### Electronic permittivity, lattice parameter a and minimum direct gap across crystals of space group P6_3/mmc that contain nitrogen, calculated values

Below are the electronic permittivity, lattice parameter a and minimum direct gap for 6 crystals of space group P6_3/mmc that contain nitrogen. All values come from PBEsol calculations that I ran in VASP.

| crystal | electronic relative permittivity | a (Å) | minimum direct gap (eV) |
|---|---|---|---|
| AlN | 4.7 | 3.302 | 3.34 |
| Zr2SN2 | 9.8 | 3.596 | 1.58 |
| Li3N | 5.5 | 3.524 | 2.13 |
| Al5C3N | 7.3 | 3.332 | 2.05 |
| Hf2SN2 | 8.9 | 3.557 | 1.89 |
| MgMoN2 | 11.4 | 2.899 | 1.64 |

In general, a larger minimum direct gap goes with a lower electronic permittivity in this set, with some exceptions. An example against the trend: MgMoN2 has a larger minimum direct gap than Zr2SN2, 1.64 eV compared with 1.58 eV, and still a higher electronic permittivity, 11.4 compared with 9.8. MgMoN2 has the highest electronic permittivity in the table, at 11.4, and AlN the lowest electronic permittivity, at 4.7.